The table lists 16 crystals of space group P3m1 that contain sulfur with their elastic constant C13 and minimum optical phonon frequency, calculated with MACE-MPA-0 in MACE 0.3.16.

| crystal | C13 (GPa) | min. optical phonon at Γ (cm⁻¹) |
|---|---|---|
| BeCdSeS | 45.17 | 90 |
| GaCuS2 | 38.76 | 67 |
| BaZrS3 | 45.66 | 59 |
| In2CS | 15.23 | 51 |
| MgHgS2 | 34.19 | 49 |
| LaGd3S6 | 53.97 | 44 |
| Zn2HgSeS2 | 38.01 | 33 |
| MgZnCd2S4 | 36.71 | 33 |
| BeCd3Se2S2 | 37.10 | 32 |
| Zn3HgSe2S2 | 34.96 | 31 |
| Cd3TeSeS | 26.50 | 30 |
| Zn2Cd2TeS3 | 33.01 | 26 |
| Cd3HgSeS3 | 32.15 | 26 |
| ZnHgPbS3 | 28.16 | 17 |
| Mg3Hg5SeS7 | 33.88 | 15 |
| Pb4Te2SeS | 11.67 | 13 |

A higher minimum optical phonon frequency tends to go with a higher elastic constant C13 in this table. The tendency does not hold for In2CS and Zn3HgSe2S2. Although In2CS has the higher minimum optical phonon frequency, 51 cm⁻¹ compared with 31 cm⁻¹, its elastic constant C13 of 15.23 GPa is lower than the 34.96 GPa of Zn3HgSe2S2.

Of the crystals listed, 3 contain tellurium. Their mean minimum optical phonon frequency is 23 cm⁻¹, compared with 42 cm⁻¹ for the others. Among these crystals, Pb4Te2SeS has the lowest minimum optical phonon frequency, 13 cm⁻¹, while that of BeCdSeS is highest, 90 cm⁻¹.

These results say nothing about whether each crystal can be made. Several exist only as calculated structures.